For 11 films with (100) faces that contain silicon, the table gives the work function, mean nearest-neighbour distance and surface energy as calculated with PBE in VASP.

| crystal | crystal structure | film | work function (eV) | mean nearest-neighbour distance (Å) | surface energy (J/m²) |
|---|---|---|---|---|---|
| NdFeSi(100) | P4/nmm | 4.1 Å | 2.9 | 2.440 | 1.4 |
| TiSi(100) | Cmmm | 5.5 Å | 3.9 | 2.639 | 1.6 |
| TiTaSiGe(100) | Pmmn | 3.6 Å | 4.0 | 2.584 | 1.7 |
| HfTiSi3Ge(100) | C2 | 4.3 Å | 4.2 | 2.483 | 1.4 |
| HfSiTe(100) | P4/nmm | 3.7 Å | 4.4 | 2.723 | 1.3 |
| NbSiAs(100) | P4/nmm | 5.3 Å | 4.5 | 2.590 | 1.9 |
| CoNiSi2(100) | Pmn2_1 | 7.9 Å | 4.6 | 2.237 | 2.0 |
| NiPtSiGe(100) | Pmn2_1 | 3.5 Å | 4.8 | 2.388 | 1.1 |
| NiPtSi2(100) | Pmn2_1 | 7.0 Å | 4.8 | 2.322 | 1.6 |
| Si2SnC3(100) | Imm2 | 4.9 Å | 4.9 | 1.870 | 2.4 |
| CoNiSi4(100) | C2/m | 6.2 Å | 5.0 | 2.290 | 1.2 |

- The work function ranges from 2.9 eV for NdFeSi(100) to 5.0 eV for CoNiSi4(100).
- As a tendency, the mean nearest-neighbour distance is smaller in those crystals whose work function is larger.
- HfSiTe(100) and NdFeSi(100) depart from this pattern. The work function is larger for HfSiTe(100) (4.4 eV) than for NdFeSi(100) (2.9 eV), yet the mean nearest-neighbour distance of HfSiTe(100), at 2.723 Å, is larger than the 2.440 Å found for NdFeSi(100).